## Computed ionisation energy, band gap and electron affinity for a set of films with (001) faces

The table lists the ionisation energy, band gap and electron affinity of 14 films with (001) faces. All values were calculated with r2SCAN in GPAW. The atomic positions and cell shapes had been optimised with PBEsol in advance.

| crystal | crystal structure | film | ionisation energy (eV) | band gap (eV) | electron affinity (eV) |
|---|---|---|---|---|---|
| RbKH2(001) | – | 11 Å, Rb at the surface | 3.337 | 2.937 | 0.4 |
| NiO(001) | rock salt | 4.1 Å | 3.766 | 0.194 | 3.6 |
| Cu4Ag2S3(001) | – | 8 Å, Ag at the surface | 3.880 | 0.850 | 3.0 |
| Rb2CaH4(001) | I4/mmm | 21.9 Å | 4.238 | 3.642 | 0.6 |
| NaH(001) | rock salt | 21.6 Å | 4.414 | 3.809 | 0.6 |
| PbSe(001) | rock salt | 12.3 Å | 4.511 | 1.176 | 3.3 |
| PbTe(001) | rock salt | 9.6 Å | 4.556 | 0.974 | 3.6 |
| InCl(001) | – | 9 Å, In at the surface | 5.239 | 1.915 | 3.3 |
| Ge(001) | P4_32_12 | 10.5 Å, H-capped | 5.258 | 1.465 | 3.8 |
| CsI(001) | rock salt | 7.6 Å | 5.704 | 4.713 | 1.0 |
| AgCl(001) | rock salt | 5.4 Å | 5.899 | 1.863 | 4.0 |
| NaBH4(001) | P4_2/nmc | 11.6 Å | 7.101 | 6.547 | 0.6 |
| BaI2(001) | Pnma | 5.3 Å | 7.101 | 4.652 | 2.4 |
| HfO2(001) | – | 8 Å, O at the surface | 7.558 | 4.667 | 2.9 |

Across the table, the electron affinity is largest for AgCl(001) and smallest for RbKH2(001). The two values are 4.0 eV and 0.4 eV. The data show a tendency for the electron affinity and the band gap to move in opposite directions. A crystal with a larger electron affinity mostly has a smaller band gap. CsI(001) runs against this tendency when compared with RbKH2(001). Its electron affinity is larger, with 1.0 eV as opposed to 0.4 eV. Its band gap, however, is larger, with 4.713 eV as opposed to 2.937 eV. The mean electron affinity is 0.6 eV over the 4 crystals that contain hydrogen. Over all other crystals it is 3.1 eV.